Band gap and density of crystals of three elements

For this exercise we computed the band gap and density of 17 crystals of three elements with PBE0, using the unnamed plane-wave code, and collected the results in the following table. The mean atomic mass is included for comparison. It follows from the formula rather than from any calculation.

```
crystal                band gap (eV)  mean atomic mass (u)  density (g/cm³)
Sn5PbTe6 (C2/m)                  1.0                   131            6.657
ZnHgSe2 (Cm)                     1.5                   106            6.740
ZrNiGe (half-Heusler)            1.5                    74            7.417
TiNiGe (half-Heusler)            1.5                    60            6.773
Hf3TiO8 (Immm)                   5.1                    59            8.204
CuBSe2 (I-42d)                   3.1                    58            5.688
TaVO5 (P-1)                      4.0                    45            6.646
TiSn3O8 (C222)                   5.3                    44            5.657
InSbF6 (R-3)                     5.5                    44            4.056
CaSnO3 (R-3)                     5.6                    41            5.148
TiSnO4 (I-4m2)                   4.8                    38            5.103
InAsF6 (R-3)                     6.0                    38            3.747
HfTi3O8 (Immm)                   4.4                    38            5.738
Ti3SnO8 (C222)                   4.8                    33            4.534
CaGeO3 (R-3)                     6.6                    32            4.619
CaTiO3 (R-3)                     6.3                    27            3.747
Ca2SiO4 (I4/mmm)                 6.9                    25            3.869
```

There is a general tendency in the table for the band gap to decrease as the mean atomic mass increases. Contrary to this tendency, CaSnO3 has a higher mean atomic mass than Ti3SnO8 (41 u against 33 u), while its band gap is larger (5.6 eV against 4.8 eV).

If we split the table into the 4 crystals that contain calcium and the remaining ones, the mean band gap is 6.3 eV for the first group and 3.7 eV for the second. As for the band gap, the two ends of the range are marked by Ca2SiO4 with 6.9 eV and by Sn5PbTe6 with 1.0 eV. In mean atomic mass, TiNiGe and Hf3TiO8 hardly differ (60 u against 59 u). In band gap, however, they do: 1.5 eV for TiNiGe, 5.1 eV for Hf3TiO8.